This table collects calculated basal-plane product of resistivity and mean free path and Drude plasma energy for 7 crystals of two elements. The calculations were carried out in FLEUR with PBE. Prior to the calculations reported here, each structure was relaxed with PBEsol. The mean atomic mass in the table is not a calculated result, as it follows directly from the chemical formula.

| crystal | structure | basal-plane product of resistivity and mean free path (×10⁻¹⁶ Ω m²) | mean atomic mass (u) | Drude plasma energy (eV) |
|---|---|---|---|---|
| RuOs | WC type | 5.748 | 145.6 | 8.6 |
| GaAg | WC type | 10.503 | 88.8 | 7.7 |
| AlAg | R-3m | 7.366 | 67.4 | 8.1 |
| FeRu | WC type | 4.917 | 78.5 | 7.4 |
| HfH2 | I4/mmm | 19.157 | 60.2 | 4.1 |
| NiCu | R-3m | 5.720 | 61.1 | 5.5 |
| AlCu | R-3m | 6.699 | 45.3 | 8.3 |

The basal-plane product of resistivity and mean free path ranges from 4.917 ×10⁻¹⁶ Ω m² for FeRu up to 19.157 ×10⁻¹⁶ Ω m² for HfH2. The mean atomic mass and the basal-plane product of resistivity and mean free path do not appear to be related in any obvious way here. HfH2 and NiCu have almost the same mean atomic mass (60.2 u and 61.1 u), but their basal-plane product of resistivity and mean free path differs clearly, at 19.157 ×10⁻¹⁶ Ω m² and 5.720 ×10⁻¹⁶ Ω m².